Densities of states near the Fermi level of crystals that contain iridium

This table gives calculated densities of states near the Fermi level for 12 crystals that contain iridium. The method is LAK, and the calculations were done in VASP 6.6.1. The structures were relaxed with a different method, PBE, before these calculations. Unlike the other columns, the mean atomic mass needs no calculation. The formula fixes it.

| crystal | structure | mean atomic mass (u) | DOS within 0.2 eV of the Fermi level (states/eV per atom) |
|---|---|---|---|
| NiPtIr2Ge4 | Pm | 116 | 0.17 |
| Al3CuIr | P3m1 | 67 | 0.19 |
| NiIr2Si6 | P-3m1 | 68 | 0.22 |
| Ir2MoB4 | Immm | 75 | 0.24 |
| TiIrO4 | Cmmm | 51 | 0.39 |
| IrBC | P6_3mc | 72 | 0.39 |
| MgIrP2 | R3m | 70 | 0.43 |
| Ir4Si3Ge | Pm | 116 | 0.46 |
| IrO2 | rutile | 75 | 0.51 |
| Cu6PtIr | P-6m2 | 96 | 0.54 |
| Sr2MgIrO6 | Fm-3m | 49 | 0.71 |
| IrRu4 | P-3m1 | 119 | 0.79 |

Sorted by density of states near the Fermi level, the crystals show no orderly pattern in their mean atomic masses. At one end of the density of states near the Fermi level column stands IrRu4 with 0.79 states/eV per atom. At the other end stands NiPtIr2Ge4 with 0.17 states/eV per atom.